Calculations with PBE in VASP give the formation energy and band gap of the 8 crystals of space group Imm2 that contain sulfur collected in the table.

```
crystal     formation energy (eV/atom)  band gap (eV)
GeAs2Te3S                         0.08           0.00
Hg3TeSeS                         −0.15           0.00
GeAs2Te2S2                        0.04           0.00
Zn3TeSeS                         −0.62           0.98
Ge3PbSe2S2                       −0.26           0.45
GeBi2Te3S                        −0.06           0.00
Mg2HgSe2S                        −0.91           1.12
Cd3TeSeS                         −0.55           0.44
```

Crystals with a larger band gap mostly have a lower formation energy. Compare Ge3PbSe2S2 with Cd3TeSeS. The band gap of Ge3PbSe2S2 is 0.45 eV, that of Cd3TeSeS 0.44 eV, and yet the formation energy of Ge3PbSe2S2 (−0.26 eV/atom) is higher than that of Cd3TeSeS (−0.55 eV/atom). The highest formation energy in the table belongs to GeAs2Te3S, at 0.08 eV/atom, and the lowest to Mg2HgSe2S, at −0.91 eV/atom.